Values of band gap and effective electron mass in crystals that contain oxygen

Calculations with vdW-DF2 in SIESTA supplied the band gap and effective electron mass of the 10 crystals that contain oxygen shown in the table. Before these calculations, the structures had been relaxed using PBEsol.

```
crystal            band gap (eV)  electron mass (mₑ)
ZnSnO3 (Pca2_1)             0.81                 0.2
Lu2Ti2O7 (Fd-3m)            2.65                 1.1
TiWO5 (Pmc2_1)              0.67                 1.0
Y4Hf3TiO14 (R-3m)           3.00                 1.4
SiSn3O8 (R-3)               1.20                 0.2
MgSnO3 (Pca2_1)             1.72                 0.3
Sr2TiPbO6 (I4/m)            1.65                 0.4
Ba3ZrTi2O9 (P4mm)           1.85                 0.7
SnPbO3 (Pca2_1)             2.13                 0.6
TiZn2SnO6 (R3)              2.72                 1.3
```

Crystals with a larger band gap generally have a larger effective electron mass as well. One departure from the trend concerns MgSnO3 and TiWO5. The band gap is 1.72 eV for MgSnO3 and 0.67 eV for TiWO5, while the effective electron mass is 0.3 mₑ and 1.0 mₑ respectively, so the effective electron mass of MgSnO3 is smaller. These calculations do not show whether every crystal listed can actually be made. Some are known only on paper.